For 11 films that contain silicon, the ionisation energy, minimum direct gap and electron affinity were computed with HSE06, using VASP. The results are given in the table. Before these calculations, the structures were relaxed with a different method, r2SCAN.

```
crystal        crystal structure              film  ionisation energy (eV)  minimum direct gap (eV)  electron affinity (eV)
CrSi2(0001)               P6_422            10.5 Å                     4.2                    0.538                   3.775
Cu2SiSe3(010)                 Cc             5.8 Å                     5.9                    0.950                   5.428
SiSn(001)                   Pmma  12.2 Å, H-capped                     4.8                    0.995                   3.760
Mg2Si(110)          antifluorite             4.5 Å                     4.1                    1.113                   2.948
Si5Sn(010)                  Imm2  11.9 Å, H-capped                     4.6                    1.220                   3.406
TiSiC2(11-20)               P3m1             4.9 Å                     4.6                    1.273                   3.374
Si2Ge3Sn(100)             Pmn2_1   6.1 Å, H-capped                     5.1                    2.150                   2.943
SiC(10-10)              wurtzite   8.0 Å, H-capped                     5.6                    4.256                   1.627
SnSiO4(110)               C222_1            15.4 Å                     9.6                    4.626                   5.142
ZnSiO3(11-20)                R3m             6.3 Å                     7.4                    4.670                   2.882
HfSiO4(100)              P-42_1m             9.0 Å                     8.6                    6.422                   2.189
```

Looking at the electron affinity column, the largest value is 5.428 eV for Cu2SiSe3(010) and the smallest is 1.627 eV for SiC(10-10). Crystals with a larger electron affinity mostly have a smaller minimum direct gap, though this is a tendency and not a strict rule. Compare SnSiO4(110) with Mg2Si(110). Although SnSiO4(110) has the larger electron affinity (5.142 eV versus 2.948 eV), its minimum direct gap of 4.626 eV is larger than the 1.113 eV of Mg2Si(110).